Point defects in crystals that contain boron compared by distance to the site's neighbours and density of states near the Fermi level

Each row is one of 14 point defects in crystals that contain boron, with its calculated distance to the site's neighbours and density of states near the Fermi level. The method was PBE, and the program was the unnamed code.

| crystal | crystal structure | defect | mean distance to neighbours (Å) | DOS within 0.4 eV of the Fermi level (states/eV per atom) |
|---|---|---|---|---|
| Ga4B2SbP5 | P3m1 | Hg-doped, cell of 48 atoms | 2.45 | 0.10 |
| ReB2 | P6_3/mmc | Se-doped, cell of 24 atoms | 2.10 | 0.16 |
| TaZnB4 | Pmmm | Ga-doped, cell of 24 atoms | 2.43 | 0.21 |
| Ta3Ru5B2 | P4/mbm | Ti-doped, cell of 40 atoms | 2.62 | 0.22 |
| AlGaW2B2 | Amm2 | Ge-doped, cell of 30 atoms | 2.38 | 0.23 |
| LuRuB4 | Pbam | 6.25% C | 1.74 | 0.24 |
| NiB | Cmcm | 25% Cu | 2.21 | 0.39 |
| Mo5B6 | Cmmm | 20% V | 2.30 | 0.43 |
| YScCo4B4 | P4/mmm | La-doped, cell of 40 atoms | 2.98 | 0.45 |
| V5SiB2 | I4/mcm | Nb-doped, cell of 32 atoms | 2.33 | 0.46 |
| W2B | I4/mcm | 6.25% Re, −2% biaxial strain in the (001) plane | 2.75 | 0.56 |
| Mn2AlB2 | Cmmm | Ni-doped, cell of 25 atoms | 2.15 | 0.56 |
| VFeB2 | Amm2 | Pt-doped, cell of 28 atoms | 2.29 | 0.58 |
| Re7B3 | P6_3mc | 16.7% S | 2.32 | 0.59 |

The density of states near the Fermi level does not follow the distance to the site's neighbours in any clear way. The highest density of states near the Fermi level belongs to Re7B3 with 16.7% S (0.59 states/eV per atom), and the lowest density of states near the Fermi level to Hg-doped Ga4B2SbP5 (0.10 states/eV per atom).